# Volume per atom, band gap and maximum zone-centre phonon frequency without LO shift of crystals that contain potassium

For each of 7 crystals that contain potassium the table gives volume per atom, band gap and maximum zone-centre phonon frequency without LO shift from r2SCAN calculations run in GPAW.

| crystal | structure | volume per atom (Å³) | band gap (eV) | max. phonon at Γ, no LO shift (cm⁻¹) |
|---|---|---|---|---|
| KCuH3 | I4/mcm | 11.60 | 0.0 | 1584.75 |
| KNbH3 | cubic perovskite | 12.38 | 0.0 | 1343.49 |
| KNa2PS4 | I-42m | 24.95 | 3.0 | 535.34 |
| K2PdCl4 | P4/mmm | 29.03 | 1.7 | 319.84 |
| KCl | rock salt | 31.02 | 5.8 | 149.89 |
| K2Ag2TeSe | P4mm | 28.15 | 1.1 | 140.57 |
| RbKAu2 | Heusler | 32.45 | 0.2 | 99.20 |

RbKAu2 has the largest volume per atom in the table (32.45 Å³), and KCuH3 has the smallest volume per atom (11.60 Å³). Sorting by volume per atom roughly reverses the order by maximum zone-centre phonon frequency without LO shift, with lower maximum zone-centre phonon frequencies without LO shift mostly among crystals of larger volume per atom. An exception: K2PdCl4 has a larger volume per atom than K2Ag2TeSe (29.03 Å³ against 28.15 Å³), yet its maximum zone-centre phonon frequency without LO shift is higher (319.84 cm⁻¹ against 140.57 cm⁻¹).